Table of effective hole mass, density, band gap and effective electron mass for crystals that contain gallium

In the following table you will find 15 crystals that contain gallium together with their effective hole mass, density, band gap and effective electron mass. All of these numbers were calculated with r2SCAN in VASP.

```
crystal             hole mass (mₑ)  density (g/cm³)  band gap (eV)  electron mass (mₑ)
Al4GaSb2As3 (R3m)            0.204            4.214          0.428               0.095
Al2Ga2Sb3P (Cmm2)            0.164            4.573          0.476               0.153
Ga4SbAs2P (P-42m)            0.116            5.128          0.511               0.055
Al2GaIn5Te8 (C2)             0.289            5.538          0.517               0.348
Al3GaSb3P (R3m)              0.213            4.222          0.679               0.151
GaAgTe2 (I-42d)              0.163            5.860          0.714               0.075
Al4GaB3As8 (Cm)              0.217            4.343          0.778               0.160
Ga5InAs5P (P1)               0.127            5.188          0.802               0.057
AlGaCu2Te2Se2 (C2)           0.263            5.396          0.858               0.119
AlGa2SbAs2 (Cm)              0.148            4.893          0.995               0.072
AlGa3As3P (Amm2)             0.185            4.613          1.383               0.101
Sc2Ga3InN6 (P-3m1)           0.745            6.480          1.906               0.391
GaN (zinc blende)            0.377            6.075          2.119               0.171
Al2GaInS6 (R3)               0.665            3.849          2.190               0.195
Li2GaInS4 (I-4)              0.713            3.179          3.134               0.353
```

The density ranges from 3.179 g/cm³ for Li2GaInS4 to 6.480 g/cm³ for Sc2Ga3InN6. As far as this table goes, the density does not follow the effective electron mass in any recognisable way.

I find almost the same effective electron mass for Al2GaIn5Te8 and Li2GaInS4, 0.348 mₑ against 0.353 mₑ, while the density differs clearly: 5.538 g/cm³ against 3.179 g/cm³. Averaged over the 3 crystals that contain tellurium, the density is 5.598 g/cm³, compared with 4.730 g/cm³ for the remaining crystals.